Here we report the band gap and mean nearest-neighbour distance for 13 films with (11-20) faces, all calculated with PBEsol using GPAW 26.7.0.

```
crystal         crystal structure    film  band gap (eV)  mean nearest-neighbour distance (Å)
In2Bi(11-20)                P-6m2  10.9 Å           0.00                               3.1609
CoNiSi4(11-20)               R-3m   7.5 Å           0.00                               2.3055
Al2In(11-20)            CdI2 type   6.0 Å           0.00                               2.8494
InSb2P3(11-20)              P-6m2   6.9 Å           0.00                               2.5012
TiTaC2(11-20)                R-3m   4.6 Å           0.00                               2.1309
TiSiC2(11-20)                P3m1   4.9 Å           0.44                               1.8710
LiInS2(11-20)                 R3m   5.6 Å           2.17                               2.4325
CoNi(11-20)                  R-3m   6.1 Å           0.00                               2.3584
ZnS(11-20)                 P6_3mc   3.8 Å           3.03                               2.2369
Cd2TeS(11-20)                 R3m   4.4 Å           2.06                               2.5233
TiAl(11-20)               WC type   8.5 Å           0.00                               2.7182
MgGeSe3(11-20)                R3c   9.9 Å           0.93                               2.4353
CdCuS2(11-20)                P3m1   5.7 Å           0.00                               2.2708
```

The mean nearest-neighbour distance ranges from 1.8710 Å for TiSiC2(11-20) to 3.1609 Å for In2Bi(11-20). Across these crystals, the band gap and the mean nearest-neighbour distance do not relate in any obvious pattern.